### The change in volume per atom and distance to the site's neighbours of point defects in crystals that contain cobalt

The calculations cover 10 point defects in crystals that contain cobalt. They were run with PET-OMAD-S in UPET. The table collects the resulting change in volume per atom and distance to the site's neighbours.

| crystal | crystal structure | defect | change in volume (%) | mean distance to neighbours (Å) |
|---|---|---|---|---|
| TiCoSi | P-62m | Nb-doped, cell of 27 atoms | 0.52 | 2.809 |
| Hf4Co7Ge6 | Im-3m | 12.5% Ti | -0.85 | 2.722 |
| TaCo3Ni3Mo | Amm2 | Ti-doped, cell of 32 atoms | -0.63 | 2.531 |
| Al2Co | P2/m | Hg-doped, cell of 24 atoms | 1.78 | 2.729 |
| Y2CoAgSb2 | R3m | Mg-doped, cell of 24 atoms | 0.93 | 2.917 |
| Al3Co | Cu3Au type | 25% Ni | 0.62 | 2.676 |
| Zr6In2Co | P-62m | Sc-doped, cell of 27 atoms | 0.11 | 3.189 |
| ZrCo6Ge6 | P6/mmm | Pb-doped, cell of 39 atoms | 2.15 | 2.545 |
| CoPtO2 | R-3m | Li-doped, cell of 28 atoms | -0.74 | 1.939 |
| ZrCo2 | cubic Laves | 6.25% Mo | 2.45 | 2.434 |

The range of the distance to the site's neighbours runs from 1.939 Å for Li-doped CoPtO2 to 3.189 Å for Sc-doped Zr6In2Co. For these crystals, the change in volume per atom and the distance to the site's neighbours appear unrelated.